## Results for crystals of space group C2: maximum atomic spin moments

The table lists the maximum atomic spin moments of 7 crystals of space group C2, calculated with r2SCAN in VASP. A prior relaxation with PBE+U provided the crystal structures for these calculations. Unlike the other columns, the mean atomic mass comes directly from the formula, not from the calculations.

| crystal | mean atomic mass (u) | max. spin moment of an atom (μB) |
|---|---|---|
| CrAgAs2O7 | 38 | 2.89 |
| ZrZnNiO4 | 40 | 1.67 |
| Li5FeSi2O8 | 17 | 4.05 |
| CaCo2Sb2O7 | 43 | 2.85 |
| SrCo2Sb2O7 | 47 | 2.85 |
| Mg2Mn9ZnO16 | 31 | 4.42 |
| BaCo2Sb2O7 | 51 | 2.85 |

Most crystals with a higher mean atomic mass show a smaller maximum atomic spin moment, although the pattern is not strict. The tendency does not hold for SrCo2Sb2O7 and ZrZnNiO4. With 47 u against 40 u, SrCo2Sb2O7 leads in mean atomic mass, while its maximum atomic spin moment of 2.85 μB is larger than the 1.67 μB of ZrZnNiO4. The largest maximum atomic spin moment in the table belongs to Mg2Mn9ZnO16 (4.42 μB), the smallest to ZrZnNiO4 (1.67 μB).